Crystals that contain aluminium: density, formation energy and mean nearest-neighbour distance

For 15 crystals that contain aluminium we calculated the density, formation energy and mean nearest-neighbour distance with MACE-MPA-0, running MACE, and the results are summarised below.

```
crystal	structure	density (g/cm³)	formation energy (eV/atom)	mean nearest-neighbour distance (Å)
ZnAl2O4	R3m	4.32	-2.6322	1.912
LaY2Al3O9	Cm	4.75	-3.2440	1.911
MgAl2O4	Pnma	3.64	-2.9847	1.869
NbAl5C6	C2/m	4.03	0.2579	2.147
LaNbAlPbO6	P4/nmm	7.39	-2.6976	2.096
Lu4Al3GaO12	R3	7.66	-3.2358	2.004
Ga3AlN4	Pm-3m	6.46	-0.3096	2.110
Al5Mo	P6_322	4.21	-0.2452	2.735
AlMo	WC type	6.57	-0.0680	2.754
Al2Ir	P4/mmm	8.01	-0.6762	2.552
Al2SbP3	P3m1	3.17	-0.2734	2.413
AlGaIn2O4	P-6m2	6.25	-1.8555	2.080
AlInSbP	P-4m2	4.41	-0.2187	2.554
AlCuIr	Fmmm	11.16	-0.1071	2.493
AlGa2In2Sb3As2	Cm	5.10	-0.1958	2.589
```

The mean nearest-neighbour distance ranges from 1.869 Å for MgAl2O4 to 2.754 Å for AlMo. On the whole, the formation energy is higher where the mean nearest-neighbour distance is larger. Not every pair fits. Al5Mo has a mean nearest-neighbour distance of 2.735 Å and NbAl5C6 one of 2.147 Å, yet the formation energy of Al5Mo (-0.2452 eV/atom) is lower than that of NbAl5C6 (0.2579 eV/atom). Although their mean nearest-neighbour distances are close, at 2.110 Å for Ga3AlN4 and 2.080 Å for AlGaIn2O4, the formation energies differ clearly: -0.3096 eV/atom against -1.8555 eV/atom.

Bear in mind that some of these crystals exist only on paper, and calculations of this kind do not tell us which can be made.